# Fermi velocity, shear modulus, density of states near the Fermi level and bulk modulus of crystals that contain platinum

The table lists the Fermi velocity, shear modulus, density of states near the Fermi level and bulk modulus of 6 crystals that contain platinum, calculated with AM05 in VASP 6.6.1.

```json
[
  {"crystal": "Co3Pt", "structure": "Cu3Au type", "mean Fermi velocity (×10⁵ m/s)": 3.29, "shear modulus (GPa)": 118, "DOS within 0.2 eV of the Fermi level (states/eV per atom)": 1.2, "bulk modulus (GPa)": 236.64},
  {"crystal": "MnPt3", "structure": "Cu3Au type", "mean Fermi velocity (×10⁵ m/s)": 3.85, "shear modulus (GPa)": 111, "DOS within 0.2 eV of the Fermi level (states/eV per atom)": 0.8, "bulk modulus (GPa)": 255.31},
  {"crystal": "NiPt3", "structure": "Cu3Au type", "mean Fermi velocity (×10⁵ m/s)": 2.96, "shear modulus (GPa)": 103, "DOS within 0.2 eV of the Fermi level (states/eV per atom)": 1.6, "bulk modulus (GPa)": 273.45},
  {"crystal": "In2Pt", "structure": "antifluorite", "mean Fermi velocity (×10⁵ m/s)": 11.40, "shear modulus (GPa)": 31, "DOS within 0.2 eV of the Fermi level (states/eV per atom)": 0.4, "bulk modulus (GPa)": 106.84},
  {"crystal": "PtSn2", "structure": "fluorite", "mean Fermi velocity (×10⁵ m/s)": 8.89, "shear modulus (GPa)": 30, "DOS within 0.2 eV of the Fermi level (states/eV per atom)": 0.3, "bulk modulus (GPa)": 106.72},
  {"crystal": "PtAs", "structure": "NiAs type", "mean Fermi velocity (×10⁵ m/s)": 6.84, "shear modulus (GPa)": 27, "DOS within 0.2 eV of the Fermi level (states/eV per atom)": 0.5, "bulk modulus (GPa)": 162.39}
]
```

A higher density of states near the Fermi level mostly goes with a higher bulk modulus in this table. The tendency does not hold for Co3Pt and MnPt3: Co3Pt has the higher density of states near the Fermi level, 1.2 states/eV per atom against 0.8 states/eV per atom, but a lower bulk modulus, 236.64 GPa against 255.31 GPa. Splitting the table, the 3 crystals that belong to the Cu3Au type give a mean bulk modulus of 255.13 GPa and the remaining ones 125.32 GPa. Of all the crystals listed, NiPt3 has the highest bulk modulus (273.45 GPa) and PtSn2 the lowest (106.72 GPa).